Listed here are the net spin moment per atom and density of states near the Fermi level of 7 films that contain cobalt. Each value was computed with r2SCAN in the unnamed code.

| crystal | crystal structure | film | net moment per atom (μB) | DOS within 0.2 eV of the Fermi level (states/eV per atom) |
|---|---|---|---|---|
| FeCo(100) | – | 8 Å, Fe at the surface | 2.4 | 0.512 |
| Fe2Co3Ge(10-10) | P-3m1 | 6.9 Å | 1.8 | 0.395 |
| AlCo3Cu5(100) | – | 8 Å, Co at the surface | 0.6 | 0.517 |
| TiCoGe(10-10) | P-62m | 15.8 Å | 0.6 | 0.377 |
| CoCuSn4(101) | P4/mmm | 3.6 Å | 0.4 | 0.618 |
| HfCoNiSi2(100) | I-4m2 | 5.6 Å | 0.3 | 0.622 |
| Ga3CoPt2(001) | – | 8 Å, Co at the surface | 0.3 | 0.334 |

In this table, the net spin moment per atom does not clearly track the density of states near the Fermi level.